I calculated the minimum direct gap, formation energy and density of 16 crystals that contain iodine with PBEsol+D3 in SIESTA, and the table below lists the results.

```
crystal,structure,minimum direct gap (eV),formation energy (eV/atom),density (g/cm³)
Ca2MgZnI2N2,Cmm2,0.6,-0.9893,3.9
RbI,CsCl type,3.7,-1.9539,4.3
Ca2AsI,R-3m,1.8,-1.7264,4.1
Ca2MgHgI2N2,Cmm2,0.8,-0.9368,4.9
K2Li2I2O,I4/mmm,2.8,-1.6366,3.1
KIO4,I4_1/a,1.9,-0.7069,3.8
NaIO4,I4_1/a,1.4,-0.6466,4.3
BaIF,P4/nmm,4.0,-3.2858,5.7
MgZnI4,P2/m,2.6,-1.2118,5.2
Li6HS2I,C2,3.6,-1.2130,2.3
LiIO4,I4_1/a,1.0,-0.6271,4.6
LiIO3,P6_3,2.5,-1.0430,4.9
Ca2MgCdI2N2,Cmm2,0.6,-0.9542,4.1
Na3SI,Pm-3m,2.5,-1.3604,2.6
Li2Ag2I2O,I4/mmm,2.1,-0.9910,5.8
Na2Li2I2O,I4/mmm,3.4,-1.6443,3.7
```

Along LiIO4 1.0 eV, NaIO4 1.4 eV, KIO4 1.9 eV, each step down the group raises the minimum direct gap. As a rule, a larger minimum direct gap goes with a lower formation energy in this table. An exception I find is MgZnI4, whose minimum direct gap (2.6 eV) is larger than that of Ca2AsI (1.8 eV) while its formation energy (−1.2118 eV/atom) is higher than that of Ca2AsI (−1.7264 eV/atom). The 3 crystals that contain nitrogen have a mean minimum direct gap of 0.7 eV, the others one of 2.6 eV.